### Crystals that contain mercury and their minimum direct gap, density and volume per atom

For 9 crystals that contain mercury, the minimum direct gap, density and volume per atom were calculated with LAK, using VASP. The results are given in the following table. The mean atomic mass given in the table was not a result of the calculations but followed directly from the chemical formula.

| crystal | structure | minimum direct gap (eV) | density (g/cm³) | mean atomic mass (u) | volume per atom (Å³) |
|---|---|---|---|---|---|
| MgHgSe2 | R3m | 0.8 | 5.498 | 96 | 28.905 |
| Zn2Hg2SeS3 | P3m1 | 0.7 | 5.949 | 88 | 24.672 |
| Zn3HgSe2S2 | P3m1 | 1.4 | 5.415 | 77 | 23.720 |
| CdHg2S3 | P3m1 | 0.4 | 6.184 | 102 | 27.289 |
| CdHg3S4 | R3m | 0.3 | 6.387 | 105 | 27.376 |
| CdHgSeS | Pmm2 | 0.4 | 6.074 | 106 | 28.979 |
| Cd2HgS3 | I-4m2 | 1.1 | 5.354 | 87 | 26.965 |
| ZnHgSeS | R3m | 0.4 | 6.147 | 94 | 25.460 |
| MgHgS2 | R3m | 1.3 | 4.795 | 72 | 25.023 |

In most cases, a higher mean atomic mass was accompanied by a larger volume per atom. A comparison of Zn2Hg2SeS3 and Cd2HgS3 gave a contrary result: Zn2Hg2SeS3 had a higher mean atomic mass (88 u, against 87 u for Cd2HgS3), but its volume per atom was smaller (24.672 Å³, against 26.965 Å³). The 3 crystals that contain zinc had a mean volume per atom of 24.617 Å³, against 27.423 Å³ for the others.